Calculations with r2SCAN in VASP gave electron affinity, ionisation energy and band gap for 7 sheets that contain tellurium. The table collects the results. The structures used here come from an earlier relaxation with r2SCAN+rVV10.

<table>
<tr><th>crystal</th><th>form</th><th>electron affinity (eV)</th><th>ionisation energy (eV)</th><th>band gap (eV)</th></tr>
<tr><td>Sb4Te3Se3</td><td>2 layers</td><td>4.7</td><td>5.0</td><td>0.3</td></tr>
<tr><td>MoTe4Br</td><td>single layer</td><td>4.0</td><td>5.3</td><td>1.3</td></tr>
<tr><td>WTe2</td><td>2 layers</td><td>3.7</td><td>4.8</td><td>1.1</td></tr>
<tr><td>PbSb2Te4</td><td>single layer</td><td>4.2</td><td>5.2</td><td>1.0</td></tr>
<tr><td>WMoTe4</td><td>single layer</td><td>3.8</td><td>4.9</td><td>1.2</td></tr>
<tr><td>GeBi2Te4</td><td>single layer</td><td>4.1</td><td>5.3</td><td>1.2</td></tr>
<tr><td>SnTe</td><td>2 layers</td><td>3.5</td><td>4.1</td><td>0.6</td></tr>
</table>

The table shows a tendency. As the ionisation energy grows, the electron affinity mostly grows as well. One exception is MoTe4Br. Its ionisation energy of 5.3 eV exceeds the 5.0 eV of Sb4Te3Se3. Its electron affinity, 4.0 eV, is nevertheless smaller than the 4.7 eV of Sb4Te3Se3. The electron affinity ranges from 3.5 eV for SnTe to 4.7 eV for Sb4Te3Se3.